Using GPAW 26.7.0 and LDA, I worked out the mean nearest-neighbour distance and elastic constant C33 of 15 crystals that contain antimony. The results are gathered in the table.

| crystal | mean nearest-neighbour distance (Å) | C33 (GPa) |
|---|---|---|
| Al3GaSb4 (P-4m2) | 2.634 | 85.73 |
| Al2InSb3 (P3m1) | 2.659 | 97.64 |
| Al4SbAs2P (P-42m) | 2.434 | 109.03 |
| In4SbP3 (I-42m) | 2.553 | 90.59 |
| CaHg2Sb2 (P-3m1) | 2.890 | 68.13 |
| AlGaIn2Sb4 (P-42m) | 2.675 | 75.00 |
| GaInSb2 (P-4m2) | 2.672 | 75.10 |
| SbAsO4 (I4_1/a) | 1.820 | 202.69 |
| CaZnSbF (P4/nmm) | 2.500 | 82.61 |
| GaB2SbAs2 (I-4m2) | 2.195 | 195.10 |
| AlGaSbAs (P3m1) | 2.491 | 136.88 |
| Ga4SbAs2P (P-42m) | 2.430 | 113.80 |
| In4SbAs2P (P-42m) | 2.595 | 82.19 |
| Al3Sb2As (I-4m2) | 2.555 | 88.26 |
| Al3SbP2 (P3m1) | 2.397 | 149.37 |

Of all the crystals in the table, SbAsO4 has the highest elastic constant C33, 202.69 GPa. The lowest elastic constant C33, 68.13 GPa, belongs to CaHg2Sb2. Crystals with a larger mean nearest-neighbour distance mostly turn out to have a lower elastic constant C33. The rule does not hold for Al2InSb3 compared with CaZnSbF. Its mean nearest-neighbour distance is larger (2.659 Å versus 2.500 Å), but its elastic constant C33 is higher (97.64 GPa versus 82.61 GPa).